Below are minimum optical phonon frequency and basal-plane Drude plasma energy for 8 crystals of space group P3m1. The values come from r2SCAN calculations run in the unnamed code.

| crystal | min. optical phonon at Γ (cm⁻¹) | basal-plane Drude plasma energy (eV) |
|---|---|---|
| VMoC | 217.6 | 4.95 |
| TiNbC | 170.0 | 4.30 |
| WMoSiGe | 164.5 | 3.16 |
| TiTaC | 162.2 | 4.31 |
| Zr2HfC2N | 114.7 | 5.72 |
| TiTaSi | 106.6 | 4.99 |
| NiCuSn | 104.3 | 6.49 |
| Al2CuRh | 91.9 | 6.41 |

Basal-plane Drude plasma energy and minimum optical phonon frequency tend to move in opposite directions. A higher basal-plane Drude plasma energy usually comes with a lower minimum optical phonon frequency. Against the trend, VMoC has a higher basal-plane Drude plasma energy than WMoSiGe, 4.95 eV against 3.16 eV, and a minimum optical phonon frequency that is higher, 217.6 cm⁻¹ against 164.5 cm⁻¹. With basal-plane Drude plasma energy values of 4.95 eV and 4.99 eV, VMoC and TiTaSi are almost alike. In minimum optical phonon frequency they are not: 217.6 cm⁻¹ against 106.6 cm⁻¹. The minimum optical phonon frequency ranges from 91.9 cm⁻¹ for Al2CuRh to 217.6 cm⁻¹ for VMoC.